Using PBEsol in GPAW, we computed the maximum gap near the Fermi level and change in volume per atom of 8 point defects in crystals that contain zinc. The table summarizes what came out.

| crystal | crystal structure | defect | max. gap near the Fermi level (eV) | change in volume (%) |
|---|---|---|---|---|
| Zn4Te3Se | Amm2 | 12.5% Ga | 0.224 | 2.324 |
| Zn6SeS5 | P3m1 | 20% As | 0.265 | 1.845 |
| ZnAg2SiO4 | Pc | Ge-doped, cell of 32 atoms | 0.322 | 1.595 |
| Zn5Cd3S8 | P3m1 | 12.5% Cl | 0.388 | 3.753 |
| ZnCdTeSe | R3m | Ag-doped, cell of 28 atoms | 0.487 | 0.528 |
| Zn2TeSe | P-4m2 | Ga-doped, cell of 32 atoms | 0.660 | 1.143 |
| Zn2CdS3 | P3m1 | Ga-doped, cell of 36 atoms | 1.094 | −0.087 |
| ZnTe | I-4m2 | 12.5% Li, +1.5% biaxial strain in the (001) plane | 1.184 | −0.292 |

Sorting by maximum gap near the Fermi level and by change in volume per atom gives broadly opposite orders, since crystals with a larger maximum gap near the Fermi level tend to have a smaller change in volume per atom. When Zn5Cd3S8 with 12.5% Cl and Zn6SeS5 with 20% As are compared, the tendency is reversed: Zn5Cd3S8 with 12.5% Cl has the larger maximum gap near the Fermi level, 0.388 eV against 0.265 eV, yet its change in volume per atom is larger, 3.753 % against 1.845 %. The change in volume per atom spans a range from −0.292 % for ZnTe with 12.5% Li up to 3.753 % for Zn5Cd3S8 with 12.5% Cl.